The table below gives the mean nearest-neighbour distance and elastic constant C12 for 12 crystals that contain rubidium. All numbers come from r2SCAN calculations run in VASP.

| crystal | structure | mean nearest-neighbour distance (Å) | C12 (GPa) |
|---|---|---|---|
| RbAu | CsCl type | 3.550 | 11 |
| RbCl | rock salt | 3.306 | 5 |
| Rb2WI6 | Fm-3m | 3.030 | 10 |
| RbH | rock salt | 3.004 | 4 |
| Rb2O | antifluorite | 2.927 | 10 |
| RbF | rock salt | 2.818 | 13 |
| Rb2PbCl6 | Fm-3m | 2.782 | 11 |
| Rb2ZrCl6 | Fm-3m | 2.723 | 11 |
| Rb2SnCl6 | Fm-3m | 2.702 | 11 |
| RbCaF3 | cubic perovskite | 2.414 | 21 |
| Rb2NbBiO6 | Fm-3m | 2.195 | 60 |
| RbMgF3 | cubic perovskite | 2.193 | 49 |

Crystals with a higher elastic constant C12 tend to have a smaller mean nearest-neighbour distance. This is a general trend and not a strict rule. Comparing RbAu and RbH shows an exception. The elastic constant C12 is higher for RbAu (11 GPa) than for RbH (4 GPa). The mean nearest-neighbour distance, however, is larger for RbAu (3.550 Å) than for RbH (3.004 Å). RbF and Rb2SnCl6 are another exception. RbF has the higher elastic constant C12, with 13 GPa against 11 GPa. Still, its mean nearest-neighbour distance of 2.818 Å is larger than the 2.702 Å of Rb2SnCl6. Of all crystals in the table, Rb2NbBiO6 has the highest elastic constant C12, at 60 GPa. RbH has the lowest elastic constant C12, at 4 GPa.